For 13 crystals of space group P-4m2, minimum direct gaps were calculated with PBE, using FLEUR. The table gives the results. Structures come from an earlier relaxation with PBEsol. The formula alone gives the mean atomic mass. It is not an output of the calculations.

```
crystal,minimum direct gap (eV),mean atomic mass (u)
Si7Ge8Sn,0.3,56.0
ZrGeO4,1.2,38.0
RbTiCuN2,1.2,45.0
ScZnInC2,0.5,49.8
Al2AsP,1.4,40.0
HfSn3O8,1.5,55.2
NaMgCuTe2,1.1,73.2
Al2SbAs,0.7,62.7
HfTi3O8,2.4,37.5
HfSnO4,2.1,60.2
Si11Sn,0.3,35.6
ZrHf3O8,4.4,62.9
Hf3TiO8,2.3,59.3
```

Here the minimum direct gap varies without a clear connection to the mean atomic mass. Averaged over the 5 crystals that contain hafnium, the minimum direct gap comes to 2.5 eV. Over the others it comes to 0.8 eV.